**Maximum atomic spin moment and maximum gap near the Fermi level computed for point defects in crystals that contain iodine**

Calculated values of maximum atomic spin moment and maximum gap near the Fermi level for 13 point defects in crystals that contain iodine follow. Method: PBE, program: VASP 6.6.1.

| crystal | crystal structure | defect | max. spin moment of an atom (μB) | max. gap near the Fermi level (eV) |
|---|---|---|---|---|
| Ba2I2O | Ibam | 12.5% Te | 0.353 | 2.193 |
| GeI2 | – | I-on-Ge antisite, sheet, cell of 36 atoms | 0.839 | 1.506 |
| Cs2MnNiI6 | P-3m1 | I vacancy, cell of 29 atoms | 4.308 | 0.523 |
| Cs3SbAsI9 | P3m1 | Cs vacancy (site 2 of 3), cell of 27 atoms | 0.075 | 1.504 |
| BiTeI | – | 25% Si, sheet | 0.192 | 0.414 |
| RbI | rock salt | Cu interstitial, cell of 33 atoms | 0.236 | 1.459 |
| K4I3Cl | Pm-3m | Te-doped, cell of 32 atoms | 0.416 | 2.707 |
| CdI2 | – | Ga-doped, sheet, cell of 36 atoms | 0.292 | 1.168 |
| Zn2PI | – | S-doped, sheet, cell of 36 atoms | 0.263 | 0.636 |
| Cs2SnI3Br3 | Fmm2 | 16.7% S | 0.341 | 1.975 |
| BaI2 | P-62m | I vacancy (4-fold site), cell of 26 atoms | 0.029 | 2.679 |
| RbNaHI | P4mm | 25% Te | 0.361 | 2.946 |
| Cs2HfI6 | Fm-3m | Cs vacancy, cell of 35 atoms | 0.027 | 2.201 |

Of all entries, RbNaHI with 25% Te reaches the largest maximum gap near the Fermi level (2.946 eV), while BiTeI with 25% Si has the smallest (0.414 eV). Knowing the maximum atomic spin moment of an entry says little about its maximum gap near the Fermi level in this table.